This table gives transverse speed of sound and Young's modulus for 18 crystals that contain carbon. The values are not measured. They were calculated with PET-OMat-S+D3(BJ), using UPET 0.3.1.

```
crystal	structure	transverse speed of sound (km/s)	Young's modulus (GPa)
Sc4C3	R-3m	3.4	105.37
TaGaC2	P6_3mc	2.5	141.07
Ga4SeC2S	I-4	3.5	159.43
NbGaC2	P6_3mc	2.9	134.53
Sr2P2CCl2	C2/m	1.6	21.39
Rb4PdPtC4	C2/m	1.9	42.44
LiTlC	half-Heusler	2.6	148.08
LiAlC	half-Heusler	7.1	306.77
Na2PdC2	P-3m1	2.5	54.76
Cu4SiCS6	C2	2.3	54.75
Al4SeC2S	I-4	4.5	166.70
LiInC	half-Heusler	3.5	165.97
CO2	P4_12_12	6.8	319.83
VInC2	P6_3mc	2.6	105.54
Hf2CN4	P-3m1	2.0	91.37
In4SeC2S	I-4	2.5	92.38
TaInC2	P6_3mc	2.3	120.41
Si7SnC8	Cm	6.5	386.90
```

When the crystals are compared by Young's modulus, those with a higher Young's modulus mostly also have a higher transverse speed of sound. The tendency does not hold for TaGaC2 and Sc4C3. For TaGaC2, the Young's modulus is 141.07 GPa and the transverse speed of sound is 2.5 km/s. For Sc4C3, they are 105.37 GPa and 3.4 km/s. So TaGaC2 has the higher Young's modulus but the lower transverse speed of sound. The series Al4SeC2S 166.70 GPa, Ga4SeC2S 159.43 GPa, In4SeC2S 92.38 GPa differs in one element only, which moves down a group of the periodic table. Along the series the Young's modulus decreases at every step.